Using SevenNet 0.13.0 with SevenNet-0, the bulk modulus, transverse speed of sound, maximum zone-centre phonon frequency without LO shift and longitudinal speed of sound were computed for 14 crystals that contain germanium. The table below summarises the results.

| crystal | structure | bulk modulus (GPa) | transverse speed of sound (km/s) | max. phonon at Γ, no LO shift (cm⁻¹) | longitudinal speed of sound (km/s) |
|---|---|---|---|---|---|
| GeSn2Pb | Pmm2 | 34.5 | 1.07 | 182 | 2.7 |
| NiPd2IrGe2 | P2_1/m | 143.4 | 1.37 | 247 | 3.9 |
| Ca3GeAs | Pm-3m | 31.4 | 2.40 | 308 | 4.4 |
| Ni2SiGe | Pmn2_1 | 148.4 | 2.11 | 339 | 5.2 |
| Co3Pd3Si2Ge | P-6 | 184.3 | 2.38 | 340 | 5.3 |
| Ni6Si2Ge | P-62m | 183.4 | 2.36 | 349 | 5.6 |
| CoNi7Si4Ge4 | Pm | 152.2 | 2.25 | 359 | 5.3 |
| Ti3Co3Si2Ge | P-6 | 167.0 | 2.86 | 389 | 6.1 |
| Si2GeSn3S12 | P1 | 21.1 | 1.88 | 491 | 3.4 |
| GePbO4 | Cmmm | 142.2 | 2.78 | 668 | 5.3 |
| Zn3In2GeO8 | Cm | 144.6 | 2.80 | 711 | 5.9 |
| GeSnO4 | Cmmm | 196.6 | 3.92 | 757 | 7.2 |
| Si6GeSnC6 | R3m | 154.0 | 4.03 | 841 | 7.7 |
| Si3Ge2SnN8 | C2 | 204.3 | 4.36 | 918 | 8.2 |

- No crystal in the table exceeded Si3Ge2SnN8 in maximum zone-centre phonon frequency without LO shift (918 cm⁻¹), and none fell below GeSn2Pb (182 cm⁻¹).
- On the whole, where the transverse speed of sound was higher, the maximum zone-centre phonon frequency without LO shift was higher too.
- One exception was Ca3GeAs, whose transverse speed of sound of 2.40 km/s was higher than the 1.88 km/s of Si2GeSn3S12, while its maximum zone-centre phonon frequency without LO shift, 308 cm⁻¹, was lower than that of Si2GeSn3S12, 491 cm⁻¹.
- Splitting the table gave a mean maximum zone-centre phonon frequency without LO shift of 712 cm⁻¹ for the 3 crystals that contain oxygen and of 433 cm⁻¹ for the others.